## Crystals of space group Pmmm: lattice parameter b, lattice parameter a and Fermi velocity

We look at 10 crystals of space group Pmmm. Their lattice parameter b, lattice parameter a and Fermi velocity were calculated with PBEsol. The code was GPAW.

```
crystal,b (Å),a (Å),mean Fermi velocity (×10⁵ m/s)
CdCu3,3.055,2.904,10.6
ZrTaC2,3.314,3.053,6.9
ZrTaGe2,3.841,3.758,5.9
ZrTaSi2,3.791,3.712,5.6
TaVSi2,3.786,3.387,5.2
ZrNbSiGe,3.821,3.731,5.2
TiPtSi2,3.864,3.487,4.5
HfRu2W,3.364,3.016,3.8
TiCoRuMo,3.948,3.465,3.7
NbAlCoNi,4.254,2.769,3.4
```

The highest Fermi velocity in the table belongs to CdCu3. The lowest belongs to NbAlCoNi. Compare lattice parameter b and Fermi velocity. In most cases, the crystal with the larger lattice parameter b has the lower Fermi velocity. ZrTaGe2 and HfRu2W are one exception. The lattice parameter b of ZrTaGe2 is larger (3.841 Å against 3.364 Å). But its Fermi velocity is higher (5.9 ×10⁵ m/s against 3.8 ×10⁵ m/s).